The data set covers 6 crystals of two elements. For each of them the effective electron mass and minimum direct gap were calculated in Quantum ESPRESSO with PBE+D3(BJ), and the results are listed in the table. The geometries come from an earlier relaxation with PBE and were kept as they were for the present calculations.

```
crystal  structure  electron mass (mₑ)  minimum direct gap (eV)
Na2O          Pnma                0.29                    1.771
CsH      CsCl type                0.39                    2.777
SiO2        rutile                0.42                    5.082
NaS       P6_3/mmc                0.47                    1.229
SiO2            C2                0.58                    5.653
Cu2O         Pn-3m                0.94                    0.490
```

In this table, the minimum direct gap and the effective electron mass show no clear relation to each other. Of all entries, SiO2 (C2) has the largest minimum direct gap, at 5.653 eV, while Cu2O has the smallest minimum direct gap, at 0.490 eV.